For 12 films that contain sodium, we calculated the minimum direct gap and electron affinity with HSEsol in VASP 6.6.1, and the results are gathered in the table below. All structures had first been relaxed with PBEsol, and the calculations were then done on those structures.

| crystal | crystal structure | film | minimum direct gap (eV) | electron affinity (eV) |
|---|---|---|---|---|
| NaCl(110) | rock salt | 15.8 Å | 5.7 | 1.6 |
| Na4H2ClF(11-20) | – | 7 Å, F at the surface | 3.7 | 1.0 |
| NaLiH4N2(010) | Fdd2 | 8.4 Å | 3.6 | 1.4 |
| NaBeAs(11-20) | P6_3/mmc | 5.7 Å | 2.0 | 3.0 |
| Na4H2BrCl(11-20) | – | 7 Å, Br at the surface | 4.3 | 1.5 |
| NaLi9O5(311) | – | 14 Å, Na at the surface | 2.6 | 1.0 |
| NaI(110) | rock salt | 6.8 Å | 3.9 | 2.2 |
| KNaI2(11-20) | R-3m | 9.4 Å | 4.4 | 1.9 |
| Na2Ag5Br7(110) | – | 14 Å, Na at the surface | 2.7 | 2.9 |
| Na2HCl(11-20) | – | 7 Å, Cl at the surface | 4.3 | 1.3 |
| Na4H2ICl(11-20) | – | 7 Å, I at the surface | 4.4 | 1.8 |
| NaAgH2F4(010) | C2/m | 7.0 Å | 4.7 | 2.6 |

For the 5 crystals that contain chlorine, the mean electron affinity comes to 1.4 eV. The remaining crystals average 2.1 eV. For this set of crystals, the minimum direct gap and the electron affinity vary without any clear link between them.